## Table of effective hole mass, effective electron mass and band gap for crystals that contain caesium

Calculations with LDA in FLEUR MaX-R8.1 gave the effective hole mass, effective electron mass and band gap listed here for 13 crystals that contain caesium. Before these calculations, all structures had been relaxed with PBEsol.

```
crystal             structure  hole mass (mₑ)  electron mass (mₑ)  band gap (eV)
CsK3H4                  Pm-3m            0.74                0.49          2.171
CsH                 rock salt            0.59                0.42          1.875
CsF                 rock salt            1.79                0.39          5.187
Cs3RbCl4                Im-3m            1.19                0.37          4.734
CsI                 rock salt            1.09                0.33          3.665
Cs3RbI4                 Im-3m            0.98                0.32          3.320
Cs3RbBr4                Im-3m            1.29                0.32          3.976
Cs2Pb2BrCl5              Cmmm            0.19                0.27          1.826
Cs2AgBiBr6              Fm-3m            0.35                0.27          1.031
CsAu                CsCl type            0.14                0.21          0.794
Cs2SnPbCl6             P4/mmm            0.11                0.20          1.050
CsPbBr3      cubic perovskite            0.13                0.19          1.387
Cs2SnPbI6              P4/mmm            0.06                0.11          0.592
```

Where the effective hole mass is larger, the band gap is mostly larger too. Cs2AgBiBr6 and CsPbBr3 go against this tendency. The effective hole mass of Cs2AgBiBr6 is larger (0.35 mₑ against 0.13 mₑ), yet its band gap is smaller: 1.031 eV against 1.387 eV. Another case runs against the trend: CsAu has a larger effective hole mass than Cs2SnPbCl6 (0.14 mₑ and 0.11 mₑ), but the band gap of CsAu is smaller, with 0.794 eV against 1.050 eV. Of the crystals, 3 contain rubidium. Their mean band gap is 4.010 eV, compared with 1.958 eV for the remainder.